# Table of mean nearest-neighbour distance, Poisson's ratio and density for crystals that contain magnesium

The following table gives the mean nearest-neighbour distance, Poisson's ratio and density of 6 crystals that contain magnesium. The values are results of PBEsol0 calculations carried out in VASP.

```
crystal    structure  mean nearest-neighbour distance (Å)  Poisson's ratio  density (g/cm³)
MgCd3S4        P-43m                                 2.47             0.37             4.24
MgCdS2         P-4m2                                 2.46             0.36             3.57
Mg3CdS4        P-43m                                 2.45             0.36             2.86
MgS      zinc blende                                 2.44             0.35             2.10
MgZnO2        P4/mmm                                 2.10             0.26             5.42
MgO        rock salt                                 2.09             0.19             3.68
```

- On the whole, the Poisson's ratio is higher where the mean nearest-neighbour distance is larger.
- The Poisson's ratio ranges from 0.19 for MgO to 0.37 for MgCd3S4.
- Dividing the table by whether the crystals contain cadmium gives a mean Poisson's ratio of 0.36 for the 3 that do and 0.27 for those that do not.